Crystals of space group Fddd that contain silicon, calculated lattice parameter b, density and lattice parameter a

Calculated values of lattice parameter b, density and lattice parameter a are given below for 6 crystals of space group Fddd that contain silicon. All calculations used r2SCAN and were run in the unnamed plane-wave code.

| crystal | b (Å) | density (g/cm³) | a (Å) |
|---|---|---|---|
| ZrSi2 | 8.702 | 4.9 | 5.11 |
| HfSi2 | 8.582 | 8.1 | 5.03 |
| NbSi2 | 8.497 | 5.6 | 4.79 |
| TaSi2 | 8.512 | 9.0 | 4.77 |
| WSi2 | 7.871 | 9.9 | 4.55 |
| VSi2 | 7.962 | 4.7 | 4.51 |

The largest lattice parameter a belongs to ZrSi2 (5.11 Å) and the smallest to VSi2 (4.51 Å). The data suggest that the lattice parameter a is generally larger for crystals with a larger lattice parameter b.

Compare TaSi2 with NbSi2: lattice parameter b 8.512 Å against 8.497 Å, lattice parameter a 4.77 Å against 4.79 Å. Here the larger lattice parameter b comes with a smaller lattice parameter a, contrary to the tendency. In the series VSi2 4.51 Å, NbSi2 4.79 Å, TaSi2 4.77 Å, one element is replaced by the next one down its group, but the lattice parameter a neither rises nor falls throughout.